Below are calculated maximum atomic spin moment and Fermi velocity for 6 crystals of space group R-3m. Method: AM05, program: VASP. Structures: relaxed earlier with PBEsol, then used as they were.

| crystal | max. spin moment of an atom (μB) | mean Fermi velocity (×10⁵ m/s) |
|---|---|---|
| Fe2SbBr | 2.45 | 1.854 |
| FeCo | 2.34 | 2.653 |
| MnFe3 | 2.05 | 2.606 |
| Fe2AsBr | 1.99 | 1.713 |
| Fe2PBr | 1.02 | 1.401 |
| NaTiSe2 | 0.32 | 2.877 |

The largest maximum atomic spin moment belongs to Fe2SbBr (2.45 μB), the smallest to NaTiSe2 (0.32 μB). Maximum atomic spin moment and Fermi velocity show no clear connection in this set of crystals.